**Lattice parameter c and entropy at 298 K of crystals of space group P4/mmm that contain lead**

Each row gives lattice parameter c and entropy at 298 K for one of 6 crystals of space group P4/mmm that contain lead. The values come from PET-OMAD-S calculations in UPET.

```
crystal  c (Å)  entropy at 298 K (J/(K·mol of atoms))
CaPbTe2   6.38                                     48
SnPb      6.22                                     60
CaPbSe2   6.00                                     44
CaPbS2    5.79                                     37
LaSnPb2   4.87                                     54
LaSn2Pb   4.83                                     52
```

For SnPb the entropy at 298 K is 60 J/(K·mol of atoms), the highest value here. For CaPbS2 it is 37 J/(K·mol of atoms), the lowest value. We find no clear trend of the entropy at 298 K with the lattice parameter c in this set. Consider CaPbS2 37 J/(K·mol of atoms), CaPbSe2 44 J/(K·mol of atoms), CaPbTe2 48 J/(K·mol of atoms). Only one element differs, moving down a group, and the entropy at 298 K rises throughout.